The following table contains calculated net spin moments per atom for 9 crystals that contain barium. The calculations used PBE as implemented in CP2K 2026.2. Before these calculations, the structures had been relaxed with PBEsol. The column of mean atomic mass depends only on the formula of each crystal, not on the calculations.

```json
[
  {"crystal": "Ba2CoSi2O7 (P-42_1m)", "net moment per atom (μB)": 0.250, "mean atomic mass (u)": 41.8},
  {"crystal": "Ba2FeWO6 (Fm-3m)", "net moment per atom (μB)": 0.400, "mean atomic mass (u)": 61.0},
  {"crystal": "Ba2TiRuO6 (Pmm2)", "net moment per atom (μB)": 0.000, "mean atomic mass (u)": 52.0},
  {"crystal": "BaMn2P2 (I4/mmm)", "net moment per atom (μB)": 0.592, "mean atomic mass (u)": 61.8},
  {"crystal": "Ba2TaFeO6 (P4/mmm)", "net moment per atom (μB)": 0.432, "mean atomic mass (u)": 60.7},
  {"crystal": "Ba3Mn2Se8 (R-3m)", "net moment per atom (μB)": 0.310, "mean atomic mass (u)": 88.7},
  {"crystal": "Ba2FeCuO6 (Fm-3m)", "net moment per atom (μB)": 0.000, "mean atomic mass (u)": 49.0},
  {"crystal": "Ba3RuSn2O9 (P-3m1)", "net moment per atom (μB)": 0.133, "mean atomic mass (u)": 59.6},
  {"crystal": "BaSrFeCuO6 (F-43m)", "net moment per atom (μB)": 0.000, "mean atomic mass (u)": 44.0}
]
```

Where the mean atomic mass is higher, the net spin moment per atom is mostly larger too. Contrary to this tendency, the net spin moment per atom of Ba2TiRuO6 (0.000 μB) is smaller than that of Ba2CoSi2O7 (0.250 μB), even though the mean atomic mass of Ba2TiRuO6 (52.0 u) is higher than that of Ba2CoSi2O7 (41.8 u). Another exception concerns Ba3Mn2Se8 and Ba2TaFeO6. The mean atomic mass of Ba3Mn2Se8, 88.7 u, is higher than that of Ba2TaFeO6, 60.7 u, yet the net spin moment per atom of Ba3Mn2Se8, 0.310 μB, is smaller than that of Ba2TaFeO6, 0.432 μB. The mean atomic mass of Ba2TaFeO6 (60.7 u) is close to that of Ba3RuSn2O9 (59.6 u). Their net spin moment per atom, however, differs clearly, at 0.432 μB and 0.133 μB.

Calculations of this kind do not establish whether all of these crystals can be synthesized, and some of them exist only hypothetically.